VASP calculations with r2SCAN gave the net spin moment per atom and density of states near the Fermi level of the 6 films that contain germanium tabulated below. All calculations use structures relaxed earlier with PBE.

| crystal | crystal structure | film | net moment per atom (μB) | DOS within 0.2 eV of the Fermi level (states/eV per atom) |
|---|---|---|---|---|
| FeGe(001) | P2_13 | 9.3 Å | 1.103 | 0.65 |
| MnGe(001) | P2_13 | 9.5 Å | 1.423 | 0.53 |
| MnGaGe(100) | P4/nmm | 3.9 Å | 1.306 | 0.48 |
| MgMnGe(100) | P4/nmm | 9.7 Å | 1.153 | 0.44 |
| MnAlGe(100) | – | 10 Å, Mn at the surface | 0.937 | 0.39 |
| MoGeO4(010) | Cmmm | 6.7 Å | 0.322 | 0.29 |

The density of states near the Fermi level is highest for FeGe(001) and lowest for MoGeO4(010), at 0.65 states/eV per atom and 0.29 states/eV per atom. Crystals with a larger net spin moment per atom mostly have a higher density of states near the Fermi level. MnGaGe(100) is an exception: its net spin moment per atom is larger than that of FeGe(001) (1.306 μB against 1.103 μB), yet its density of states near the Fermi level is lower (0.48 states/eV per atom against 0.65 states/eV per atom).